**Crystals that contain aluminium: calculated band gap, formation energy and mean nearest-neighbour distance**

For 9 crystals that contain aluminium I calculated the band gap, formation energy and mean nearest-neighbour distance with PBEsol in VASP. The results are in the table that follows.

```
crystal,structure,band gap (eV),formation energy (eV/atom),mean nearest-neighbour distance (Å)
LuMgAlO4,I4mm,1.55,-2.5639,1.855
Al2CuAgO4,P-6m2,1.22,-2.1090,1.913
Ca3NbAlO7,I4mm,0.61,-3.0318,2.006
Sc4AlGaN6,C2/m,0.60,-1.5792,2.136
AlIn2As2N,P3m1,0.00,-0.0583,2.322
ZnAl4CdSe8,C2,2.07,-0.7789,2.423
AlCoNiRu,F-43m,0.00,-0.1543,2.487
Al4GeSb2Te,I-42m,0.92,-0.1266,2.546
Al5Rh,R-3c,0.00,-0.2851,2.703
```

The mean nearest-neighbour distance ranges from 1.855 Å for LuMgAlO4 to 2.703 Å for Al5Rh. Crystals with a higher formation energy tend to have a larger mean nearest-neighbour distance as well, though not in every case. One exception is AlIn2As2N: its formation energy is higher than that of Al5Rh (-0.0583 eV/atom against -0.2851 eV/atom), yet its mean nearest-neighbour distance is smaller (2.322 Å against 2.703 Å). Band gaps calculated with PBEsol are usually smaller than measured ones.